Here we list density of states near the Fermi level and Fermi velocity for 7 crystals that contain tantalum. The calculations used revTPSS and were run in VASP 6.6.1. The crystal structures were relaxed with r2SCAN before these calculations. The mean atomic mass is given by the formula of each crystal. It is not a result of the calculations.

| crystal | structure | mean atomic mass (u) | DOS within 0.2 eV of the Fermi level (states/eV per atom) | mean Fermi velocity (×10⁵ m/s) |
|---|---|---|---|---|
| TaVSiC | R3m | 68 | 0.885 | 3.50 |
| TaWSiC | R3m | 101 | 0.713 | 4.20 |
| ZrTaSiC | R3m | 78 | 0.672 | 3.85 |
| TaNbSiC | R3m | 78 | 0.654 | 5.02 |
| Ta2SiC | R-3m | 100 | 0.649 | 5.24 |
| TaWSiC | Pmm2 | 101 | 0.406 | 4.02 |
| TaAl | Cmmm | 104 | 0.364 | 5.70 |

Sorting by Fermi velocity roughly reverses the order by density of states near the Fermi level. Crystals with a higher Fermi velocity mostly have a lower density of states near the Fermi level. One exception is TaNbSiC. It has a higher Fermi velocity than TaWSiC (Pmm2) (5.02 ×10⁵ m/s against 4.02 ×10⁵ m/s), but its density of states near the Fermi level is higher (0.654 states/eV per atom against 0.406 states/eV per atom). Among these crystals, the density of states near the Fermi level of TaVSiC is highest, at 0.885 states/eV per atom. The density of states near the Fermi level of TaAl is lowest, at 0.364 states/eV per atom.